Point defects in crystals that contain boron: calculated defect formation energy, maximum shift of a host atom and density of states near the Fermi level

For 10 point defects in crystals that contain boron, the defect formation energy, maximum shift of a host atom and density of states near the Fermi level were calculated with PBEsol, using VASP, and are summarised in the table.

```
crystal  crystal structure                                                                       defect  defect formation energy (eV)  max. shift of a host atom (Å)  DOS within 0.4 eV of the Fermi level (states/eV per atom)
CdSnB4                Pmmm                                             N interstitial, cell of 25 atoms                           5.1                          0.268                                                      0.217
ReB2              P6_3/mmc                                             O interstitial, cell of 25 atoms                           3.4                          0.481                                                      0.194
YB2C2               P4/mbm                                             B interstitial, cell of 41 atoms                           2.3                          0.130                                                      0.148
MnB2                P6/mmm                                             H interstitial, cell of 25 atoms                           2.0                          0.078                                                      0.316
GaB2As3               P3m1                             B-on-As antisite (site 5 of 6), cell of 36 atoms                           1.6                          0.578                                                      0.118
Re7B3               P6_3mc                                                  B vacancy, cell of 39 atoms                           1.3                          0.063                                                      0.534
Sc2BC2              I4/mmm  B-on-C antisite, −0.75% biaxial strain in the (001) plane, cell of 25 atoms                           1.2                          0.122                                                      0.365
VB2                 P6/mmm                                                  B vacancy, cell of 23 atoms                           1.0                          0.049                                                      0.370
Ni2B                I4/mcm                                           B-on-Ni antisite, cell of 24 atoms                           1.0                          0.267                                                      0.515
MgSi2B2               Pnnm                                          Si-on-Mg antisite, cell of 30 atoms                           0.7                          0.548                                                      0.297
```

The density of states near the Fermi level and the maximum shift of a host atom tend to move in opposite directions, a higher density of states near the Fermi level usually being accompanied by a smaller maximum shift of a host atom. One departure from this is found for the B-on-Ni antisite in Ni2B compared with the H interstitial in MnB2. The density of states near the Fermi level is higher for the B-on-Ni antisite in Ni2B (0.515 states/eV per atom against 0.316 states/eV per atom), but the maximum shift of a host atom is larger (0.267 Å against 0.078 Å). The tendency is also broken by the Si-on-Mg antisite in MgSi2B2 and the B interstitial in YB2C2: the density of states near the Fermi level is higher for the Si-on-Mg antisite in MgSi2B2 (0.297 states/eV per atom) than for the B interstitial in YB2C2 (0.148 states/eV per atom), yet the maximum shift of a host atom of the Si-on-Mg antisite in MgSi2B2, 0.548 Å, is larger than the 0.130 Å found for the B interstitial in YB2C2. For the B vacancy in Re7B3, a density of states near the Fermi level of 0.534 states/eV per atom is obtained, the highest in the table. The lowest, 0.118 states/eV per atom, is obtained for the B-on-As antisite in GaB2As3. Only neutral defects are considered. Atoms are taken to be exchanged with the pure elements.